### Calculated band gap and formation energy of crystals of space group Cm

Listed here are the band gap and formation energy of 15 crystals of space group Cm, each value calculated with PBEsol in Quantum ESPRESSO.

| crystal | band gap (eV) | formation energy (eV/atom) |
|---|---|---|
| Si5GePb2 | 0.0 | 0.2903 |
| Cu4SiSnTe6 | 0.0 | -0.0417 |
| Ge2Sb2Te5 | 0.0 | -0.0565 |
| GaIn4Sb2As3 | 0.0 | -0.1391 |
| MnCr2CoB2 | 0.0 | -0.4129 |
| Al2GaAs2P | 1.3 | -0.4335 |
| Zn3Cd5S8 | 1.2 | -0.6868 |
| YGaInN3 | 1.7 | -0.7074 |
| Zn6Cd2SeS7 | 1.4 | -0.7307 |
| MgZn2CdSe4 | 1.2 | -0.7560 |
| Nb5Se3S | 0.0 | -0.8324 |
| Mg2GeSe2O2 | 0.6 | -1.4310 |
| Sc2AlN3 | 1.3 | -1.6786 |
| LiInMoO4 | 2.4 | -1.7762 |
| Mg2HfGeO6 | 3.1 | -2.6263 |

The formation energy of Si5GePb2, 0.2903 eV/atom, is the highest in the table, and that of Mg2HfGeO6, -2.6263 eV/atom, is the lowest. As a rule, the band gap falls as the formation energy rises in this table, though not in every case. I note Al2GaAs2P and Nb5Se3S as one departure from the rule. The formation energy of Al2GaAs2P (-0.4335 eV/atom) is higher than that of Nb5Se3S (-0.8324 eV/atom), and still its band gap, 1.3 eV, is larger than 0.0 eV. The tendency likewise fails for YGaInN3 and Mg2GeSe2O2. With -0.7074 eV/atom, YGaInN3 has the higher formation energy of the two (Mg2GeSe2O2: -1.4310 eV/atom), and still its band gap of 1.7 eV is larger than the 0.6 eV of Mg2GeSe2O2. For the crystals that contain oxygen, 3 in all, the formation energy averages -1.9445 eV/atom, while the others average -0.5154 eV/atom.

I expect the band gaps from PBEsol to be smaller than measured ones, as is usual for this method.